# Table of maximum atomic spin moment, distance to the site's neighbours and substitution energy for yttrium-doped crystals

For 10 yttrium-doped crystals, maximum atomic spin moment, distance to the site's neighbours and substitution energy as calculated with PBEsol using the unnamed plane-wave code.

| crystal | crystal structure | defect | max. spin moment of an atom (μB) | mean distance to neighbours (Å) | substitution energy (eV) |
|---|---|---|---|---|---|
| EuCd2As2 | P-3m1 | Y-doped, cell of 30 atoms | 6.788 | 2.991 | 0.7 |
| GdCo5 | P6/mmm | Y-doped, cell of 36 atoms | 6.762 | 3.000 | -0.2 |
| LaTbCo4 | F-43m | Y-doped, cell of 24 atoms | 5.845 | 2.967 | 0.2 |
| MgVO2 | C2/m | Y-doped, cell of 32 atoms | 2.075 | 2.250 | 0.5 |
| VO2 | P4_2/mnm | Y-doped, cell of 24 atoms | 0.829 | 2.183 | -1.7 |
| MoO3 | P2_1/c | Y-doped, cell of 32 atoms | 0.566 | 2.189 | 2.4 |
| SrO2 | Cmcm | Y-doped, cell of 36 atoms | 0.467 | 2.367 | -1.6 |
| LiNbO3 | R3c | Y-doped, cell of 40 atoms | 0.458 | 2.213 | 3.8 |
| ZrO2 | Pca2_1 | Y-doped, cell of 24 atoms | 0.152 | 2.282 | 2.2 |
| Hf3TiO8 | P-43m | Y-doped, cell of 48 atoms | 0.041 | 2.112 | 2.0 |

Of all entries, Y-doped GdCo5 has the largest distance to the site's neighbours and Y-doped Hf3TiO8 the smallest distance to the site's neighbours, with 3.000 Å and 2.112 Å. Crystals with a larger distance to the site's neighbours mostly have a larger maximum atomic spin moment. Y-doped ZrO2 and Y-doped VO2 go against this. Y-doped ZrO2 has the larger distance to the site's neighbours (2.282 Å against 2.183 Å) but a smaller maximum atomic spin moment (0.152 μB against 0.829 μB). A further exception: although the distance to the site's neighbours of Y-doped SrO2 (2.367 Å) is larger than that of Y-doped MgVO2 (2.250 Å), the maximum atomic spin moment of Y-doped SrO2 (0.467 μB) is smaller than that of Y-doped MgVO2 (2.075 μB). 7 crystals contain oxygen. Their mean distance to the site's neighbours is 2.228 Å, that of the others 2.986 Å.

All defects are neutral. Energies assume exchange of atoms with the pure elements.